The table that follows gathers 12 selenium vacancies together with their defect formation energy and maximum gap near the Fermi level. The values are not measured but calculated, with PBEsol as implemented in Quantum ESPRESSO 7.5.

```
crystal     crystal structure                                             defect  defect formation energy (eV)  max. gap near the Fermi level (eV)
WSe2                        –                Se vacancy, sheet, cell of 35 atoms                           1.9                                 1.2
BiSeCl                   Pnma                       Se vacancy, cell of 23 atoms                           1.4                                 1.5
Ge3TeSeS                 P3m1                       Se vacancy, cell of 23 atoms                           2.1                                 0.3
Ga2In4Se5S                  –  Se vacancy (site 4 of 5), sheet, cell of 35 atoms                           2.0                                 0.9
Cd2TeSe                   R3m                       Se vacancy, cell of 27 atoms                           2.8                                 0.9
Sb2TeSeS                    –                Se vacancy, sheet, cell of 34 atoms                           1.8                                 0.5
TiHg4GeSe8                 C2         Se vacancy (site 3 of 4), cell of 27 atoms                           1.6                                 1.0
Mg2Zn2SeS3               P3m1                       Se vacancy, cell of 31 atoms                           3.6                                 1.4
Zn3Cd3Se5S               P3m1         Se vacancy (site 4 of 5), cell of 35 atoms                           2.2                                 0.7
Mg3SeS2                 I-4m2                       Se vacancy, cell of 29 atoms                           3.8                                 1.9
InTlSe2                I4/mcm                       Se vacancy, cell of 31 atoms                           2.0                                 0.5
Zn4CdSe5                  R3m         Se vacancy (site 3 of 5), cell of 29 atoms                           3.6                                 1.0
```

The largest maximum gap near the Fermi level in the table belongs to the Se vacancy in Mg3SeS2 and the smallest to the Se vacancy in Ge3TeSeS. For these crystals, defect formation energy and maximum gap near the Fermi level seem to vary independently of one another. The 3 crystals that contain tellurium have a mean maximum gap near the Fermi level of 0.6 eV, the others one of 1.1 eV.

For the defect energies, I take the pure elements as the source and sink of atoms and consider only neutral defects.